Listed here are 8 crystals with the spinel structure together with their maximum atomic spin moments. The values come from LDA calculations run in VASP 6.6.1. The crystal structures had been relaxed with PBE before these calculations. The mean atomic mass comes from the formula of each crystal rather than from the calculations.

```
crystal   mean atomic mass (u)  max. spin moment of an atom (μB)
Mn2NiS4                   42.4                               2.4
Co2SiO4                   30.0                               2.6
Cr2CuS4                   42.3                               2.6
Mn2NiSe4                  69.2                               2.9
Mn2NiTe4                  97.0                               3.1
TiFe2O4                   31.9                               3.5
Fe2SiO4                   29.1                               3.5
HfFe2O4                   50.6                               3.5
```

No clear trend links the maximum atomic spin moment to the mean atomic mass in the data shown. In the series Mn2NiS4 2.4 μB, Mn2NiSe4 2.9 μB, Mn2NiTe4 3.1 μB, only one element changes, moving down its group, and the maximum atomic spin moment rises at each step.